Comparing band gap and surface energy across films with (10-10) faces

Here, 12 films with (10-10) faces are listed with their band gap and surface energy. Each value was computed with r2SCAN in GPAW 26.7.0.

```
crystal	crystal structure	film	band gap (eV)	surface energy (J/m²)
YOs2(10-10)	P6_3/mmc	13.6 Å	0.00	2.2
Mg2Sc(10-10)	P6_3/mmc	8.3 Å	0.00	0.9
Al(10-10)	hcp	9.8 Å	0.00	0.9
YMgTl(10-10)	P-62m	6.5 Å	0.00	1.3
Pd6Si2Ge(10-10)	P-62m	11.3 Å	0.00	1.5
Ta2C(10-10)	CdI2 type	10.7 Å	0.00	3.8
GaSb(10-10)	wurtzite	11.4 Å	0.68	0.5
BP(10-10)	wurtzite	11.0 Å	0.73	1.6
Cd2SeS(10-10)	P6_3mc	11.0 Å	1.21	0.5
HgSe(10-10)	P3_121	6.2 Å	1.32	0.3
CdSe(10-10)	wurtzite	14.9 Å	1.42	0.3
ZnSe(10-10)	wurtzite	10.4 Å	2.25	0.4
```

In most cases, a larger band gap goes with a lower surface energy. The trend does not hold for BP(10-10) and Mg2Sc(10-10). BP(10-10) has a band gap of 0.73 eV, while Mg2Sc(10-10) has 0.00 eV. However, BP(10-10) has a surface energy of 1.6 J/m², which is higher than the 0.9 J/m² of Mg2Sc(10-10). The 4 crystals that contain selenium have a mean surface energy of 0.4 J/m². The other crystals have a mean surface energy of 1.6 J/m².